For 18 point defects in crystals that contain sodium, we calculated the maximum gap near the Fermi level and distance to the site's neighbours with PBEsol, using GPAW 26.7.0. The results are collected in the table.

| crystal | crystal structure | defect | max. gap near the Fermi level (eV) | mean distance to neighbours (Å) |
|---|---|---|---|---|
| Na2PdC2 | P-3m1 | 25% B, −1.2% biaxial strain in the (0001) plane | 0.314 | 1.41 |
| NaSn2BiO6 | R3 | Sb-doped, cell of 30 atoms | 1.437 | 2.07 |
| NaMgF3 | Cmcm | 16.7% Ga | 4.387 | 2.12 |
| K5NaSb2O8 | P2 | 12.5% N | 0.872 | 2.19 |
| Na3NO3 | I4cm | 8.33% F | 0.608 | 2.22 |
| Na3AsS4 | I-43m | Ge-doped, cell of 32 atoms | 1.391 | 2.23 |
| Na3AsSe3 | P2_13 | S-doped, cell of 28 atoms | 1.984 | 2.27 |
| NaH | rock salt | Cd-doped, cell of 32 atoms | 2.132 | 2.28 |
| Na2Ge2Se5 | Cmcm | As-doped, cell of 36 atoms | 0.582 | 2.35 |
| NaF | rock salt | Ag-doped, cell of 32 atoms | 3.158 | 2.41 |
| KNa4CuSb2 | R-3m | Te-doped, cell of 32 atoms | 0.602 | 2.46 |
| Na3AlP2 | Ibam | As-doped, cell of 24 atoms | 1.310 | 2.52 |
| NaNO3 | R-3c | 16.7% Cl | 1.694 | 2.55 |
| NaLiY2S4 | C2/m | 12.5% Hf | 1.878 | 2.57 |
| NaHF2 | R-3m | Pb-doped, cell of 32 atoms | 4.602 | 2.60 |
| NaYS2 | R-3m | 14.3% Cd | 2.073 | 2.80 |
| NaLiCu2Se2 | P4mm | 25% Br | 0.489 | 3.30 |
| BaNa4S2I2 | P4/mmm | 12.5% Te | 2.035 | 3.54 |

The largest distance to the site's neighbours in the table belongs to BaNa4S2I2 with 12.5% Te and the smallest distance to the site's neighbours to Na2PdC2 with 25% B. If you sort the crystals by maximum gap near the Fermi level, the distance to the site's neighbours column shows no clear pattern. Averaged over the 4 crystals that contain sulfur, the distance to the site's neighbours comes to 2.79 Å. The other crystals average 2.34 Å.